## Effective hole mass, effective electron mass and minimum direct gap: results for crystals of four elements

Below are 8 crystals of four elements with their effective hole mass, effective electron mass and minimum direct gap. We computed them with LAK, using VASP 6.6.1. The structures were relaxed beforehand with PBEsol.

| crystal | structure | hole mass (mₑ) | electron mass (mₑ) | minimum direct gap (eV) |
|---|---|---|---|---|
| HfTi2Pb3O9 | P4mm | 0.542 | 0.88 | 2.502 |
| KAgH2O2 | Pma2 | 1.552 | 0.52 | 1.898 |
| BaSr2Hf3O9 | P-3m1 | 1.264 | 0.49 | 4.767 |
| RbLaMg4As4 | P2/m | 0.353 | 0.48 | 1.481 |
| CaH12Br2O6 | P321 | 1.379 | 0.41 | 4.678 |
| RbYMg4As4 | P2/m | 0.292 | 0.37 | 1.389 |
| NaInICl | P4/mmm | 0.162 | 0.22 | 1.168 |
| Al3In2SbAs4 | R3m | 0.242 | 0.11 | 1.193 |

Of all crystals here, BaSr2Hf3O9 has the largest minimum direct gap (4.767 eV) and NaInICl the smallest minimum direct gap (1.168 eV). Crystals with a larger minimum direct gap mostly have a larger effective hole mass as well. BaSr2Hf3O9 and KAgH2O2 break the trend. With 4.767 eV, the minimum direct gap of BaSr2Hf3O9 is larger than the 1.898 eV of KAgH2O2. The effective hole mass of BaSr2Hf3O9 is smaller, though: 1.264 mₑ against 1.552 mₑ. Crystals that contain oxygen (4 of them) average 3.461 eV in minimum direct gap, the rest 1.308 eV.